# Computed values of transverse speed of sound, estimated Vickers hardness and longitudinal speed of sound for crystals that contain carbon

The table lists the transverse speed of sound, estimated Vickers hardness and longitudinal speed of sound of 12 crystals that contain carbon, calculated with PET-OMAD-S+D3(BJ) in UPET 0.3.1. The mean atomic mass is not a result of the calculations but follows directly from the formula.

| crystal | structure | transverse speed of sound (km/s) | mean atomic mass (u) | estimated Vickers hardness (GPa) | longitudinal speed of sound (km/s) |
|---|---|---|---|---|---|
| GeSn5C6 | P31m | 3.616 | 61.52 | 13.54 | 6.1 |
| Ge5SnC6 | P31m | 4.595 | 46.16 | 19.90 | 7.5 |
| Ge3C5 | Cm | 5.160 | 34.74 | 22.92 | 8.5 |
| Si5GeC4 | I-4 | 5.278 | 26.11 | 15.52 | 9.3 |
| Si4SnC5 | R3m | 5.783 | 29.11 | 21.80 | 9.5 |
| Si4SnC5 | P3m1 | 5.870 | 29.11 | 22.46 | 9.6 |
| SnC7 | P-43m | 6.085 | 25.35 | 29.96 | 10.1 |
| Si5SnC6 | P31m | 6.155 | 27.60 | 23.97 | 10.0 |
| Si7SnC8 | R3m | 6.197 | 25.71 | 22.92 | 10.2 |
| Si7SnC8 | Pm | 6.234 | 25.71 | 23.22 | 10.2 |
| Si4GeC5 | R3m | 6.607 | 24.50 | 25.63 | 10.6 |
| Si7GeC8 | Pm | 6.893 | 22.83 | 26.28 | 11.1 |

No crystal here exceeds SnC7 in estimated Vickers hardness, and none falls below GeSn5C6. Crystals with a higher estimated Vickers hardness tend to have a higher longitudinal speed of sound as well, though not without exception. Si5SnC6 and Si7SnC8 (R3m) depart from this pattern. The estimated Vickers hardness is higher for Si5SnC6 (23.97 GPa) than for Si7SnC8 (R3m) (22.92 GPa), yet the longitudinal speed of sound of Si5SnC6, at 10.0 km/s, is lower than the 10.2 km/s found for Si7SnC8 (R3m).